### Surface energy and mean nearest-neighbour distance for films that contain titanium

The table below lists the surface energy and mean nearest-neighbour distance of 13 films that contain titanium, calculated with MACE-MPA-0 in MACE.

```
crystal,crystal structure,film,surface energy (J/m²),mean nearest-neighbour distance (Å)
ZrTi2N3(110),I4/mmm,6.6 Å,1.35,2.098
TiVO4(010),Pc,13.7 Å,0.62,1.874
Ti3Al(0001),P6_3/mmc,6.9 Å,1.72,2.752
TiNi3(111),Cu3Au type,6.2 Å,1.91,2.550
TiTaNbC3(010),Imm2,6.7 Å,2.00,2.151
TiNiSi(001),P4/nmm,12.4 Å,1.96,2.428
HfTiN2(110),P4/mmm,8.8 Å,1.27,2.136
Li2TiO3(010),Immm,7.9 Å,0.49,1.949
TiNbRu2(110),P4/mmm,8.6 Å,2.22,2.641
LiTiO2(100),I4_1/amd,6.1 Å,0.72,2.010
TiW2(11-20),CdI2 type,8.9 Å,2.77,2.695
YTiGe(100),P4/nmm,10.0 Å,1.46,2.780
Ti2Ni2SiGe(010),P2_1/m,5.5 Å,2.21,2.391
```

The surface energy ranges from 0.49 J/m² for Li2TiO3(010) to 2.77 J/m² for TiW2(11-20). There is a general tendency for the mean nearest-neighbour distance to be larger in crystals whose surface energy is higher, with some departures. An exception is Ti2Ni2SiGe(010): its surface energy (2.21 J/m²) is higher than that of YTiGe(100) (1.46 J/m²), yet its mean nearest-neighbour distance (2.391 Å) is smaller than that of YTiGe(100) (2.780 Å). The 3 crystals that contain oxygen have a mean surface energy of 0.61 J/m², against 1.89 J/m² for the others.